### Computed mean nearest-neighbour distance and density of states near the Fermi level for crystals of two elements

Listed below are the mean nearest-neighbour distance and density of states near the Fermi level of 8 crystals of two elements, as calculated with PBEsol in VASP 6.6.1.

| crystal | mean nearest-neighbour distance (Å) | DOS within 0.2 eV of the Fermi level (states/eV per atom) |
|---|---|---|
| Al7Rh (Pmmm) | 2.684 | 0.32 |
| CuS (Cccm) | 2.268 | 0.38 |
| InSb (I-4m2) | 3.031 | 0.41 |
| MgAl (P2/m) | 2.897 | 0.45 |
| Pd4Se (P-42_1c) | 2.454 | 0.46 |
| LaMg2 (P6_3/mmc) | 3.213 | 0.98 |
| LiMn (CsCl type) | 2.620 | 0.99 |
| CuPd (CsCl type) | 2.566 | 1.00 |

Of all entries, CuPd has the highest density of states near the Fermi level (1.00 states/eV per atom) and Al7Rh the lowest (0.32 states/eV per atom). In this table, mean nearest-neighbour distance and density of states near the Fermi level show no clear relation.